## Worked example: minimum direct gap, formation energy and density of crystals that contain bromine

For this exercise we take 14 crystals that contain bromine and tabulate their minimum direct gap, formation energy and density. Every value was calculated with PBEsol, using VASP 6.6.1.

```
crystal,minimum direct gap (eV),formation energy (eV/atom),density (g/cm³)
Rb2Li2AsBr (R3m),0.409,-0.68,2.569
K3IBr2 (I4/mmm),3.942,-1.76,2.938
CsYBr2Cl2 (R3m),4.054,-2.07,3.781
Cs3LaBr6 (Fm-3m),4.055,-1.96,3.482
SrBr2 (fluorite),4.329,-2.28,4.205
LiSbBr2F2 (Pmn2_1),2.915,-1.76,4.511
Ag3SBr (Fmm2),1.011,-0.16,6.802
CsNaPb2Br6 (P4/mmm),1.472,-1.24,4.331
CsBr (P6_3/mmc),4.162,-1.86,3.060
Cs3BrCl2 (Immm),4.495,-1.97,3.543
Cs2Ge2Br3Cl3 (P-4m2),0.444,-1.32,4.112
Cs3BiBr6 (Fm-3m),3.345,-1.49,3.884
K5BrCl4 (R-3m),4.538,-1.96,2.206
Li6Br3N (P-3m1),2.017,-1.18,3.086
```

As a general tendency, where the formation energy is higher, the minimum direct gap is smaller. This does not hold for every pair. Although the formation energy of K5BrCl4 (-1.96 eV/atom) is higher than that of CsYBr2Cl2 (-2.07 eV/atom), the minimum direct gap of K5BrCl4 is larger: 4.538 eV against 4.054 eV.

A further case runs against the trend. For Li6Br3N the formation energy is -1.18 eV/atom and for Cs2Ge2Br3Cl3 it is -1.32 eV/atom, so Li6Br3N has the higher formation energy. Even so, the minimum direct gap of Li6Br3N, 2.017 eV, is larger than the 0.444 eV of Cs2Ge2Br3Cl3. Of the crystals listed, 3 contain lithium. Their mean minimum direct gap is 1.780 eV, against 3.259 eV for the others. Looking down the minimum direct gap column, the values run from 0.409 eV for Rb2Li2AsBr up to 4.538 eV for K5BrCl4.